### Calculated values: maximum gap near the Fermi level and maximum shift of a host atom of point defects in crystals that contain nitrogen

The table lists the maximum gap near the Fermi level and maximum shift of a host atom of 11 point defects in crystals that contain nitrogen, calculated with PBE in Quantum ESPRESSO 7.5.

| crystal | crystal structure | defect | max. gap near the Fermi level (eV) | max. shift of a host atom (Å) |
|---|---|---|---|---|
| B2PN | R3m | B vacancy (next to 1 N), cell of 27 atoms | 0.6 | 0.2 |
| GaAlN2 | P3m1 | Ga vacancy, cell of 35 atoms | 1.9 | 0.2 |
| Si5GeN8 | R-3m | Si vacancy (4-fold site), cell of 27 atoms | 2.1 | 0.2 |
| YSc2InN4 | C2/m | Sc-on-Y antisite, cell of 32 atoms | 1.0 | 0.1 |
| BN | – | B vacancy, sheet, cell of 31 atoms | 2.9 | 0.1 |
| YAl2InN4 | P3m1 | In vacancy, cell of 31 atoms | 0.3 | 0.2 |
| Li16Nb2N8O | R-3 | O interstitial, cell of 28 atoms | 2.9 | 0.6 |
| ScN | rock salt | Sc vacancy, cell of 31 atoms | 0.4 | 0.1 |
| GaInN2 | Pmc2_1 | N vacancy (site 2 of 2), cell of 31 atoms | 1.5 | 0.2 |
| AlGaIn2N4 | P3m1 | N vacancy (next to 3 Al and 1 Ga), cell of 31 atoms | 0.9 | 0.2 |
| YSc2In2N5 | R3m | N vacancy (site 5 of 5), cell of 29 atoms | 0.7 | 0.2 |

Of the entries, 3 contain yttrium. Their maximum gap near the Fermi level averages 0.7 eV, against 1.6 eV for the others. In these crystals, the maximum gap near the Fermi level and the maximum shift of a host atom do not appear to be related in any clear way.